The table below holds 9 crystals of space group R3m that contain selenium. Its columns give the density and minimum direct gap. The values come from calculations with r2SCAN in GPAW 26.7.0. Unlike the other columns, the mean atomic mass is not computed. It is taken from the formula.

| crystal | mean atomic mass (u) | density (g/cm³) | minimum direct gap (eV) |
|---|---|---|---|
| NbAu3Te3Se | 143.20 | 7.9 | 1.437 |
| TlBiTeSe | 154.98 | 7.9 | 0.585 |
| NbCu3Te3Se | 93.16 | 6.0 | 1.647 |
| ZnBiAsSe | 107.06 | 6.0 | 0.533 |
| NbAg3Te3Se | 109.79 | 5.7 | 1.662 |
| ZnCdTeSe | 96.09 | 5.6 | 1.198 |
| ZnAlSbSe | 73.27 | 4.7 | 0.609 |
| RbSe3Cl | 71.57 | 3.5 | 1.278 |
| Na2Li2SeS | 28.48 | 2.2 | 3.255 |

The series NbCu3Te3Se 6.0 g/cm³, NbAg3Te3Se 5.7 g/cm³, NbAu3Te3Se 7.9 g/cm³ replaces one element by the next one down its group. The density shows no steady trend along it. Crystals with a higher mean atomic mass mostly have a higher density as well. This is a tendency, not a strict rule. An exception appears with NbAg3Te3Se and NbCu3Te3Se. Of the two, NbAg3Te3Se has the higher mean atomic mass: 109.79 u versus 93.16 u. Its density, however, is lower: 5.7 g/cm³ versus 6.0 g/cm³. The less dense crystal here is NbAg3Te3Se. This holds although its atoms are heavier. Its volume per atom is 32.144 Å³. For NbCu3Te3Se, the volume per atom is only 25.594 Å³. The extra room more than cancels the extra mass. Consider the 5 crystals that contain tellurium. Their density averages 6.6 g/cm³. For all other crystals, the average is 4.1 g/cm³.